Computed gap between filled and empty levels and maximum atomic spin moment of point defects in crystals that contain sodium

PBE calculations in SIESTA 5.4.2 gave the gap between filled and empty levels and maximum atomic spin moment listed here for 7 point defects in crystals that contain sodium. Before these calculations, the structures had been relaxed with r2SCAN.

| crystal | crystal structure | defect | gap between filled and empty levels (eV) | max. spin moment of an atom (μB) |
|---|---|---|---|---|
| Na2PdC2 | P-3m1 | C vacancy, cell of 29 atoms | 0.28 | 0.92 |
| NaH | rock salt | Sn-doped, cell of 32 atoms | 0.00 | 0.29 |
| Na2SeO4 | Fddd | Se vacancy, cell of 27 atoms | 2.00 | 1.47 |
| Na6BrClO2 | Fm-3m | Se-doped, cell of 40 atoms | 0.00 | 0.22 |
| Na2LiRh3O6 | C2/m | Rh-on-Na antisite, cell of 36 atoms | 0.36 | 1.39 |
| NaLiNb2O6 | R3 | N-doped, cell of 40 atoms | 0.41 | 0.75 |
| BaNa2S2 | P-3m1 | P-doped, cell of 30 atoms | 0.00 | 0.64 |

Crystals that contain oxygen, 4 in all, averaged 0.69 eV in gap between filled and empty levels, against 0.09 eV for the remaining ones. A tendency showed between maximum atomic spin moment and gap between filled and empty levels: the two mostly rose together. The C vacancy in Na2PdC2 and N-doped NaLiNb2O6 did not fit the tendency. The C vacancy in Na2PdC2 had the larger maximum atomic spin moment, 0.92 μB against 0.75 μB, and still the smaller gap between filled and empty levels, 0.28 eV against 0.41 eV.